### Crystals that contain potassium and their calculated band gap and net spin moment per atom

The band gap and net spin moment per atom given below for 8 crystals that contain potassium come from calculations with SCAN in VASP. Before the calculations, the structures were relaxed with a different method, PBEsol.

```
crystal                   band gap (eV)  net moment per atom (μB)
KCoF3 (cubic perovskite)          0.000                     0.600
KSmO2 (P6_3/mmc)                  0.000                     1.239
KBaFe4As4 (C2/m)                  0.000                     0.809
KRuSn2O6 (P4/mmm)                 0.315                     0.500
KMnAuS2 (I-4m2)                   0.608                     1.000
KFeSe2 (C2/c)                     0.930                     0.000
K2FeAgF6 (Fm-3m)                  0.965                     0.500
KCrO2 (C2/m)                      2.923                     0.000
```

On the whole, crystals with a larger band gap tend to have a smaller net spin moment per atom, although the trend is not without exceptions. A counterexample is KMnAuS2, whose band gap (0.608 eV) is larger than that of KCoF3 (0.000 eV) but whose net spin moment per atom (1.000 μB) is larger than the value for KCoF3 (0.600 μB).